**Crystals that contain aluminium compared by volume per atom, formation energy and density**

Here you will find 12 crystals that contain aluminium, each with its volume per atom, formation energy and density as calculated in the unnamed code at the PBE level. As a rule, PBE slightly overestimates volumes, and the densities come out slightly low as a result.

| crystal | structure | volume per atom (Å³) | formation energy (eV/atom) | density (g/cm³) |
|---|---|---|---|---|
| Al2GaBiSb4 | P-4m2 | 33.40 | -0.022 | 5.09 |
| AlGa4Sb3AsP | P1 | 26.62 | -0.232 | 4.85 |
| AlGa2In3As6 | Cm | 26.50 | -0.291 | 5.01 |
| AlGa3P4 | Amm2 | 20.88 | -0.483 | 3.58 |
| Al2In7Ni6 | R3 | 17.35 | -0.215 | 7.72 |
| Al7Cu4Ru | Pmmm | 16.19 | -0.126 | 4.65 |
| CrAl10W | P312 | 15.12 | -0.130 | 4.63 |
| Al9Co2 | P2_1/c | 15.09 | -0.330 | 3.61 |
| AlIr3 | P-3m1 | 14.30 | -0.312 | 17.52 |
| Ce2AlRuO6 | I4/m | 11.50 | -2.608 | 7.28 |
| AlGaIn2O6 | R3 | 11.22 | -1.922 | 6.25 |
| YAl2BiO6 | R32 | 10.74 | -2.639 | 6.93 |

The volume per atom ranges from 10.74 Å³ for YAl2BiO6 up to 33.40 Å³ for Al2GaBiSb4. A higher formation energy tends to come with a larger volume per atom in this table.

It does not hold for Al7Cu4Ru and AlGa4Sb3AsP. Here the crystal with the higher formation energy, Al7Cu4Ru (-0.126 eV/atom against -0.232 eV/atom), is also the one whose volume per atom is smaller (16.19 Å³ against 26.62 Å³). Splitting the table helps here: 3 crystals contain oxygen, with a mean volume per atom of 11.15 Å³, against 20.61 Å³ for the others.